## Calculated linear thermal expansion coefficient at 300 K, elastic constant C33 and elastic constant C44 of crystals of space group I4/mmm

This table lists the linear thermal expansion coefficient at 300 K, elastic constant C33 and elastic constant C44 of 15 crystals of space group I4/mmm, calculated with PBEsol in VASP 6.6.1.

\begin{tabular}{lrrr}
\hline
crystal & linear thermal expansion at 300 K (×10⁻⁶/K) & C33 (GPa) & C44 (GPa) \\
\hline
BaPd2P2 & 19.10 & 169.45 & 64.83 \\
Bi2TeO2 & 17.51 & 104.23 & 33.19 \\
SrAl4 & 15.12 & 126.51 & 18.05 \\
LaNi2P2 & 13.97 & 182.75 & 110.55 \\
CaPd2P2 & 13.84 & 218.02 & 61.66 \\
LuCu2Si2 & 11.13 & 231.24 & 92.70 \\
CaRu2As2 & 10.88 & 148.68 & 45.91 \\
BaRu2As2 & 10.06 & 89.38 & 37.02 \\
YSc2N3 & 9.53 & 392.28 & 146.19 \\
NbNi3 & 8.93 & 339.92 & 126.78 \\
Sc2InN3 & 8.74 & 337.24 & 137.10 \\
YRu2P2 & 8.29 & 275.82 & 93.10 \\
V2Ga & 8.06 & 264.77 & 119.21 \\
ScCo2Si2 & 7.95 & 300.32 & 101.11 \\
YNi2B2C & 7.02 & 283.62 & 63.71 \\
\hline
\end{tabular}

The highest elastic constant C44 in the table belongs to YSc2N3, at 146.19 GPa, and the lowest elastic constant C44 belongs to SrAl4, at 18.05 GPa. The elastic constant C33 and the elastic constant C44 mostly move together, so a higher elastic constant C33 usually means a higher elastic constant C44.

Not every pair fits. The elastic constant C33 of YNi2B2C is higher than that of LaNi2P2 (283.62 GPa against 182.75 GPa), and still the elastic constant C44 of YNi2B2C is lower (63.71 GPa against 110.55 GPa). For the 3 crystals that contain scandium, the mean elastic constant C44 comes to 128.13 GPa. The remaining crystals average 72.23 GPa.